### Calculated ionisation energy and minimum direct gap for films that contain phosphorus

GPAW 26.7.0 was used with r2SCAN+D3(BJ) for all entries. The table holds ionisation energy and minimum direct gap. It covers 10 films that contain phosphorus. The structures came from an earlier relaxation. That relaxation used PBEsol.

| crystal | crystal structure | film | ionisation energy (eV) | minimum direct gap (eV) |
|---|---|---|---|---|
| Al2GaAs2P(11-20) | P3m1 | 5.9 Å | 5.604 | 0.70 |
| Ga5As3P2(100) | Imm2 | 7.9 Å | 5.387 | 1.36 |
| Al3AsP2(11-20) | P3m1 | 9.8 Å | 5.834 | 1.33 |
| BP(110) | zinc blende | 20.8 Å | 5.659 | 1.68 |
| GaIn2P3(100) | I-4m2 | 8.1 Å | 5.425 | 1.67 |
| GaP(10-10) | wurtzite | 13.3 Å | 5.469 | 1.80 |
| BeSiP2(11-20) | R3m | 7.2 Å | 5.706 | 1.11 |
| AlIn2P3(010) | Imm2 | 18.2 Å | 5.531 | 1.94 |
| AlP(110) | zinc blende | 3.9 Å | 6.304 | 2.82 |
| Ga3As2P(11-20) | P3m1 | 7.9 Å | 5.359 | 1.79 |

In this set, the minimum direct gap does not follow the ionisation energy in any clear way. Split the table into two groups. The 4 crystals that contain arsenic have a mean minimum direct gap of 1.29 eV. The rest average 1.84 eV.